Crystals of space group Cmc2_1 that contain oxygen: Debye temperature, lattice parameter b and lattice parameter c

For 6 crystals of space group Cmc2_1 that contain oxygen, the Debye temperature, lattice parameter b and lattice parameter c were calculated with PET-OMAD-S in UPET. The results are listed in the table below.

```
crystal  elastic Debye temperature (K)  b (Å)   c (Å)
Cu2SiO3                          294.3   5.22  5.0177
Si2As2O                          361.0   6.28  6.0152
Si2P2O                           476.1   6.23  5.8297
Al2O3                            599.4   5.55  4.9438
Li2SiO3                          689.4   5.37  4.6727
Si2N2O                           848.8   5.52  4.8680
```

Si2N2O has the highest Debye temperature in the table (848.8 K). The lowest Debye temperature is found for Cu2SiO3 (294.3 K). As a rule, a higher Debye temperature goes with a smaller lattice parameter c, though not in every case. The tendency does not hold for Si2As2O and Cu2SiO3. The Debye temperature of Si2As2O, 361.0 K, is higher than that of Cu2SiO3, 294.3 K, but its lattice parameter c, 6.0152 Å, is larger than the 5.0177 Å of Cu2SiO3. The Debye temperature decreases at each step of the series Si2N2O 848.8 K, Si2P2O 476.1 K, Si2As2O 361.0 K, in which only one element changes, moving down a group of the periodic table.